Mean nearest-neighbour distance and band gap of crystals that contain sodium

For 7 crystals that contain sodium, the table gives the mean nearest-neighbour distance and band gap, as calculated with r2SCAN+rVV10 in the unnamed code. The column of mean atomic mass is derived from the formula alone.

| crystal | structure | mean nearest-neighbour distance (Å) | mean atomic mass (u) | band gap (eV) |
|---|---|---|---|---|
| Na3V6N11 | P4bm | 1.9044 | 26.4 | 1.03 |
| Na2WO4 | spinel | 1.9490 | 42.0 | 5.71 |
| KNaLi6Pb2O8 | P1 | 2.0068 | 35.9 | 1.99 |
| NaSrLaTi4PbO12 | P-42m | 2.0756 | 42.0 | 2.00 |
| NaLi3F4 | Pm-3m | 2.0933 | 15.0 | 8.97 |
| NaLi2Sc3N3Cl3 | Cm | 2.2876 | 26.7 | 3.88 |
| KNaMnCl6 | P312 | 2.4185 | 36.6 | 1.70 |

Of all entries, NaLi3F4 has the largest band gap and Na3V6N11 the smallest: 8.97 eV and 1.03 eV. No clear link between band gap and mean nearest-neighbour distance is visible here.